# Log entry, crystals that contain cadmium: Young's modulus, entropy at 298 K, elastic constant C13 and minimum optical phonon frequency

The table below lists the Young's modulus, entropy at 298 K, elastic constant C13 and minimum optical phonon frequency of 8 crystals that contain cadmium, all calculated with PET-OMAD-S in UPET 0.3.1.

\begin{tabular}{lrrrr}
\hline
crystal & Young's modulus (GPa) & entropy at 298 K (J/(K·mol of atoms)) & C13 (GPa) & min. optical phonon at Γ (cm⁻¹) \\
\hline
ZnCd3Te4 (P-4m2) & 41.7 & 45.8 & 36 & 34 \\
ZnCdTe2 (R3m) & 47.6 & 43.9 & 26 & 36 \\
MgCdTe2 (P-4m2) & 30.4 & 44.0 & 33 & 38 \\
CdPb3S4 (R-3m) & 62.3 & 43.8 & 48 & 40 \\
CdPb2S3 (P-3m1) & 62.0 & 43.4 & 50 & 47 \\
CdSnAs2 (I-42d) & 64.0 & 39.9 & 43 & 48 \\
CdSnSe2 (R-3m) & 60.6 & 46.5 & 48 & 72 \\
CaCdC2O6 (R-3) & 87.5 & 19.0 & 68 & 99 \\
\hline
\end{tabular}

- On the whole, the elastic constant C13 goes up as the minimum optical phonon frequency goes up. Expect some exceptions.
- An exception to watch for is CdSnAs2. Its minimum optical phonon frequency of 48 cm⁻¹ is above the 40 cm⁻¹ of CdPb3S4, and still its elastic constant C13 (43 GPa) is lower than that of CdPb3S4 (48 GPa).
- No crystal in the table has an elastic constant C13 above that of CaCdC2O6 (68 GPa) or below that of ZnCdTe2 (26 GPa).
- For the 3 entries that contain tellurium, the mean elastic constant C13 comes to 32 GPa. For all other entries it is 51 GPa.